This table collects calculated formation energy, mean nearest-neighbour distance and density for 19 crystals that contain nitrogen, obtained with TM in VASP. Unlike the other columns, the mean atomic mass is not calculated but taken from the formula.

| crystal | structure | formation energy (eV/atom) | mean nearest-neighbour distance (Å) | density (g/cm³) | mean atomic mass (u) |
|---|---|---|---|---|---|
| B2PN | P-4m2 | −0.2969 | 1.7288 | 3.214 | 16.65 |
| Ti2N2O | I4/mmm | −1.9323 | 1.8965 | 3.248 | 27.95 |
| Y3MgN | Pm-3m | −0.7915 | 2.6304 | 4.417 | 61.01 |
| In3P2N | I-4m2 | 0.0036 | 2.3791 | 5.362 | 70.07 |
| Y2ScN3 | Immm | −1.8509 | 2.3483 | 5.402 | 44.13 |
| InSiCN | P3m1 | −0.1205 | 1.8936 | 5.601 | 42.23 |
| YN | rock salt | −1.8433 | 2.4435 | 5.856 | 51.46 |
| Y3CdN | Pm-3m | −0.9287 | 2.6010 | 5.888 | 78.63 |
| ZrV3CN3 | Amm2 | −1.0688 | 2.0376 | 6.385 | 37.26 |
| InN | zinc blende | 0.0239 | 2.1676 | 6.821 | 64.41 |
| NbAgN2 | R-3m | −0.3546 | 2.0883 | 7.128 | 57.20 |
| NbVN2 | Pmm2 | −1.2287 | 2.1312 | 7.330 | 42.97 |
| ZrNb3CN3 | Amm2 | −1.1918 | 2.1797 | 7.865 | 53.00 |
| ZrMo3CN3 | Amm2 | −0.5416 | 2.1365 | 8.453 | 54.14 |
| NbAuN2 | R-3m | −0.3398 | 2.0635 | 9.970 | 79.47 |
| TaMoN2 | P-6m2 | −0.7830 | 2.2045 | 12.096 | 76.23 |
| Ta5Nb3N8 | Amm2 | −1.2142 | 2.2016 | 12.679 | 80.97 |
| Hf4CN | Cmmm | −1.0372 | 2.2354 | 13.136 | 123.33 |
| TaW2N3 | R32 | −0.5105 | 2.2027 | 15.706 | 98.44 |

Sorting by the mean atomic mass gives no clear order in the formation energy. Averaged over the 3 crystals that contain indium, the formation energy is −0.0310 eV/atom. The remaining crystals average −0.9946 eV/atom. The formation energy ranges from −1.9323 eV/atom for Ti2N2O to 0.0239 eV/atom for InN. A similar mean atomic mass does not imply a similar formation energy: NbAuN2 and Ta5Nb3N8 have mean atomic masses of 79.47 u and 80.97 u but formation energies of −0.3398 eV/atom and −1.2142 eV/atom.